Calculations with WC in GPAW 26.7.0 provide the elastic constant C44, Fermi velocity, density of states near the Fermi level and density of the 7 crystals with the fcc structure shown in the table below.

| crystal | C44 (GPa) | mean Fermi velocity (×10⁵ m/s) | DOS within 0.2 eV of the Fermi level (states/eV per atom) | density (g/cm³) |
|---|---|---|---|---|
| Sc | 34.7 | 2.682 | 1.9 | 3.17 |
| Ni | 143.7 | 2.878 | 1.6 | 9.31 |
| Ti | 59.8 | 3.563 | 1.6 | 4.78 |
| Co | 162.1 | 3.737 | 1.1 | 9.28 |
| Hf | 67.1 | 4.687 | 1.4 | 13.63 |
| Rh | 199.4 | 6.037 | 1.3 | 12.45 |
| Ru | 261.4 | 6.969 | 1.1 | 12.48 |

The elastic constant C44 and the density of states near the Fermi level move in opposite directions in most cases, though not in every pair of crystals. Ni departs from this tendency. Its elastic constant C44 is higher than that of Hf (143.7 GPa against 67.1 GPa), yet its density of states near the Fermi level is higher (1.6 states/eV per atom against 1.4 states/eV per atom). At the extremes of the table are Ru, whose elastic constant C44 of 261.4 GPa is the highest elastic constant C44 listed, and Sc, whose elastic constant C44 of 34.7 GPa is the lowest elastic constant C44.